Calculated values: transverse speed of sound, longitudinal speed of sound and formation energy of crystals of space group P-1

The following 14 crystals of space group P-1 are shown with transverse speed of sound, longitudinal speed of sound and formation energy. The calculations used PET-OMat-S and were run in UPET.

```
crystal,transverse speed of sound (km/s),longitudinal speed of sound (km/s),formation energy (eV/atom)
YAl10InN12,5.69,9.5,-1.0572
Sc2AlGaN4,5.19,8.8,-1.2300
Sc6Al3Ga2InN12,4.75,8.4,-1.2024
Sc6Al3GaIn2N12,4.69,8.2,-1.1588
Si5Pb,3.10,5.4,0.2221
MnAs4,3.05,5.1,-0.0891
Zn2NiCuS8,2.84,5.3,-0.2655
TaW12Mo,2.69,5.0,-0.0366
Ta2NbVSe8,2.61,4.1,-0.6223
TaNbV2Se8,2.60,4.1,-0.6143
TiTa8NbMo2,1.82,4.2,-0.0490
Pb10TeSeS8,1.82,3.3,-0.5276
Na4Ag5P3,1.63,3.4,-0.1248
PdBiSb,1.26,2.8,-0.2274
```

Of these crystals, YAl10InN12 has the highest transverse speed of sound, at 5.69 km/s. PdBiSb has the lowest transverse speed of sound, at 1.26 km/s. Crystals with a higher transverse speed of sound mostly have a higher longitudinal speed of sound too. Compare Ta2NbVSe8 and TiTa8NbMo2. The transverse speed of sound is higher for Ta2NbVSe8 (2.61 km/s) than for TiTa8NbMo2 (1.82 km/s). The longitudinal speed of sound is lower for Ta2NbVSe8 (4.1 km/s) than for TiTa8NbMo2 (4.2 km/s). The table can be split by whether the crystals contain aluminium. The 4 that do have a mean transverse speed of sound of 5.08 km/s. The others have a mean of 2.34 km/s.

Calculations of this kind do not show whether all of these crystals can be made. Some exist only on paper.